### Computed density of states near the Fermi level and formation energy for a set of crystals of space group P-3m1

Using Quantum ESPRESSO 7.5 at the rev-vdW-DF2 level, we have calculated the density of states near the Fermi level and formation energy of 18 crystals of space group P-3m1. The results are collected in the table below. The mean atomic mass requires no calculation, as it is fixed by the chemical formula.

```
crystal     mean atomic mass (u)  DOS within 0.2 eV of the Fermi level (states/eV per atom)  formation energy (eV/atom)
Zr3Te2Se4                   93.9                                                       0.21                      −1.231
Hf3Te2Se4                  123.0                                                       0.18                      −1.195
NbSeS                       68.0                                                       0.91                      −1.058
TiPtS4                      61.9                                                       0.18                      −0.977
HfPtSe4                    114.9                                                       0.10                      −0.855
ZrTiTe4                    108.2                                                       0.40                      −0.803
TiMoSe4                     76.6                                                       0.39                      −0.788
HfTiTe4                    122.8                                                       0.39                      −0.764
ZrPt2Se6                   106.1                                                       0.16                      −0.705
ZrPdTe4                    118.0                                                       0.34                      −0.567
Ga2Pb2S5                    79.3                                                       0.07                      −0.558
HfPdTe4                    132.6                                                       0.33                      −0.521
TiSnTe4                    112.8                                                       0.53                      −0.367
MoSn2Se4S2                  79.3                                                       0.24                      −0.356
GaCCl                       39.1                                                       0.12                      −0.180
MoSnTe4                    120.8                                                       0.80                       0.024
InBN2                       38.4                                                       0.18                       0.239
B2PN                        16.7                                                       0.29                       1.100
```

Values of the density of states near the Fermi level range from 0.07 states/eV per atom for Ga2Pb2S5 to 0.91 states/eV per atom for NbSeS. The density of states near the Fermi level and the mean atomic mass do not appear to be related in any systematic way here. The mean density of states near the Fermi level is 0.52 states/eV per atom for the 3 crystals that contain tin and 0.28 states/eV per atom for all others.